What follows is a table of 7 films with (001) faces together with their density of states near the Fermi level and net spin moment per atom, each value calculated with WC in FLEUR MaX-R8.1. A prior relaxation with PBEsol provided the crystal structures on which these calculations are based.

```
crystal,crystal structure,film,DOS within 0.2 eV of the Fermi level (states/eV per atom),net moment per atom (μB)
GdP(001),rock salt,14.1 Å,0.097,3.5
MgNiO2(001),–,"8 Å, Ni at the surface",0.268,0.4
TiAu2(001),I4/mmm,16.9 Å,0.918,0.1
Fe4Co(001),I4/mmm,21.1 Å,0.970,2.3
Co(001),fcc,20.8 Å,1.142,1.6
Fe(001),bcc,7.0 Å,1.240,2.5
MnFe2(001),Fmmm,6.0 Å,1.367,1.7
```

In this table, net spin moment per atom and density of states near the Fermi level show no clear relation to each other. Of the crystals in the table, GdP(001) has the largest net spin moment per atom, at 3.5 μB, and TiAu2(001) the smallest net spin moment per atom, at 0.1 μB.